# Calculated change in volume per atom and distance to the site's neighbours of point defects in crystals that contain tellurium

Collected here are the change in volume per atom and distance to the site's neighbours of 16 point defects in crystals that contain tellurium. None of the values is taken from experiment, since each was obtained in a PET-OMat-S calculation with UPET.

| crystal | crystal structure | defect | change in volume (%) | mean distance to neighbours (Å) |
|---|---|---|---|---|
| GeSn3Te4 | Cm | 12.5% As, +1.2% biaxial strain in the (10-10) plane | -2.977 | 3.0118 |
| Na2Li2TeSe | R3m | 12.5% Zn | -1.615 | 3.1497 |
| SnPbTeS | R3m | 14.3% Ga | -1.296 | 3.1221 |
| Zn2CdTe3 | P3m1 | Cu-doped, cell of 24 atoms | -1.150 | 2.6195 |
| SnPbTeSe | R3m | Bi-doped, cell of 28 atoms | -0.273 | 3.1838 |
| MnTe2 | Pa-3 | Fe-doped, cell of 24 atoms | -0.122 | 2.5903 |
| ZrGeTe | P4/nmm | 6.25% Hf | -0.104 | 2.9581 |
| Ag2Te | P2_1/c | Bi-doped, cell of 24 atoms | 0.012 | 3.0229 |
| Mg2Cd3Te5 | R3m | Sb-doped, cell of 30 atoms | 0.135 | 2.7723 |
| Fe2TeO6 | P4_2/mnm | Nb-doped, cell of 36 atoms | 0.351 | 2.0097 |
| MgCdHgTe3 | P3m1 | In-doped, cell of 36 atoms | 0.478 | 2.8696 |
| Cd5Te4S | R3m | In-doped, cell of 30 atoms | 0.636 | 2.8598 |
| Ni5Te8 | P-3m1 | 6.25% I | 0.920 | 2.7041 |
| Cd4TeSe3 | Cm | 6.25% Sb | 1.659 | 2.8355 |
| AuSbTe2 | R3m | Pb-doped, cell of 28 atoms | 3.372 | 3.1415 |
| Ag4TeSe5 | I4/m | Bi-doped, cell of 30 atoms | 6.676 | 3.0241 |

Comparing the distance to the site's neighbours with the change in volume per atom, we find no consistent pattern in these data. With distance to the site's neighbours values of 3.0229 Å and 3.0241 Å, Bi-doped Ag2Te and Bi-doped Ag4TeSe5 are nearly equal in this respect, while their change in volume per atom values, 0.012 % and 6.676 %, are clearly apart. The calculated change in volume per atom reaches its largest value for Bi-doped Ag4TeSe5, namely 6.676 %, and its smallest for GeSn3Te4 with 12.5% As, namely -2.977 %. If only the 3 crystals that contain tin are considered, the average change in volume per atom is -1.515 %, whereas the other crystals give an average of 0.865 %.